The band gap, electron affinity and ionisation energy listed here for 13 sheets that contain germanium are calculated values (HSE06@PBE, GPAW). Geometries come from an earlier relaxation with PBE+D3(BJ).

<table>
<tr><th>crystal</th><th>form</th><th>band gap (eV)</th><th>electron affinity (eV)</th><th>ionisation energy (eV)</th></tr>
<tr><td>GeSn2Se6</td><td>3 layers</td><td>0.90</td><td>5.3</td><td>6.22</td></tr>
<tr><td>GeP</td><td>3 layers</td><td>0.99</td><td>3.9</td><td>4.94</td></tr>
<tr><td>GeSnS4</td><td>single layer</td><td>1.74</td><td>5.3</td><td>7.06</td></tr>
<tr><td>SiGe5P6</td><td>single layer</td><td>2.36</td><td>3.6</td><td>6.00</td></tr>
<tr><td>SiGeP2</td><td>single layer</td><td>2.39</td><td>3.6</td><td>6.04</td></tr>
<tr><td>ZnGeBr6</td><td>2 layers</td><td>2.43</td><td>5.3</td><td>7.74</td></tr>
<tr><td>GeAsSe</td><td>2 layers</td><td>2.45</td><td>3.7</td><td>6.11</td></tr>
<tr><td>SiGe2P3</td><td>single layer</td><td>2.46</td><td>3.6</td><td>6.02</td></tr>
<tr><td>GeS2</td><td>single layer</td><td>2.55</td><td>3.8</td><td>6.31</td></tr>
<tr><td>CdGeI4</td><td>2 layers</td><td>2.61</td><td>3.7</td><td>6.26</td></tr>
<tr><td>Ge2CO2</td><td>5 layers</td><td>2.80</td><td>5.7</td><td>8.46</td></tr>
<tr><td>CdGeCl6</td><td>single layer</td><td>3.88</td><td>4.8</td><td>8.72</td></tr>
<tr><td>Hg2GeO4</td><td>single layer</td><td>4.14</td><td>4.1</td><td>8.21</td></tr>
</table>

Averaged over the 3 crystals that contain silicon, the electron affinity is 3.6 eV, against 4.6 eV for the rest. A larger electron affinity generally goes with a higher ionisation energy here, though not in every case. An exception: GeSn2Se6 has a larger electron affinity than Hg2GeO4 (5.3 eV against 4.1 eV), yet its ionisation energy is lower (6.22 eV against 8.21 eV).